### Results for crystals that contain tin: Debye temperature, bulk modulus and density

The table lists the Debye temperature, bulk modulus and density of 9 crystals that contain tin, calculated with SevenNet-l3i5 in SevenNet 0.13.0.

```
crystal        structure  elastic Debye temperature (K)  bulk modulus (GPa)  density (g/cm³)
SnTe2              Fd-3m                         103.91                17.1            5.837
Li4SnS3O          Cmc2_1                         329.63                38.4            2.691
FeSnPb              Ima2                         162.60                85.8           10.075
CdSi2SnO6           C2/c                         390.30                87.0            4.761
Si6SnC             P-42m                         415.64                91.9            3.263
Ag4Au4Sn            Imm2                         115.11                98.5           13.188
Ag2Au6Sn            Imm2                          78.56               103.3           14.903
In4Si2GeSnO14         Cm                         412.22               112.0            5.268
AlNi2Cu3AgSn        Pmm2                         284.15               127.5            8.466
```

Across the table, the Debye temperature ranged from 78.56 K for Ag2Au6Sn to 415.64 K for Si6SnC. In general, the density was lower where the Debye temperature was higher. FeSnPb (Debye temperature 162.60 K, density 10.075 g/cm³) and SnTe2 (Debye temperature 103.91 K, density 5.837 g/cm³) did not fit: the crystal with the higher Debye temperature had the higher density. The mean Debye temperature was 406.05 K for the 3 crystals that contain silicon and 178.99 K for all other entries.

Whether every crystal listed here can be synthesised was not established by the calculations. Some are known only as hypothetical structures.